## Calculated linear thermal expansion coefficient at 300 K, Poisson's ratio and Grüneisen parameter for crystals of space group C2/m that contain oxygen

For 13 crystals of space group C2/m that contain oxygen, the linear thermal expansion coefficient at 300 K, Poisson's ratio and Grüneisen parameter were calculated with PBEsol, using VASP. The results are collected in the table that follows.

```
crystal	linear thermal expansion at 300 K (×10⁻⁶/K)	Poisson's ratio	Grüneisen parameter at 300 K
NaLi2Rh3O6	16	0.300	1.8
Na2LiRh3O6	15	0.283	1.8
NaLi2Co3O6	12	0.256	1.5
AlGa2Cu3O6	7	0.325	1.1
Al2InCu3O6	6	0.325	0.9
Ga2InCu3O6	6	0.348	0.9
ScGa2Cu3O6	5	0.349	0.9
AlCu3Rh2O6	5	0.364	0.9
AlIn2Cu3O6	5	0.350	0.8
TiO2	3	0.351	0.8
GaIn2Cu3O6	5	0.361	0.7
In2Cu3RhO6	4	0.379	0.6
In2Si2O7	2	0.327	0.4
```

A larger linear thermal expansion coefficient at 300 K usually goes along with a lower Poisson's ratio, although the pattern is not strict. The trend fails for AlCu3Rh2O6 against In2Si2O7: AlCu3Rh2O6 leads in linear thermal expansion coefficient at 300 K (5 ×10⁻⁶/K against 2 ×10⁻⁶/K), but its Poisson's ratio is higher (0.364 against 0.327). Among these crystals, In2Cu3RhO6 has the highest Poisson's ratio, at 0.379, and NaLi2Co3O6 the lowest, at 0.256.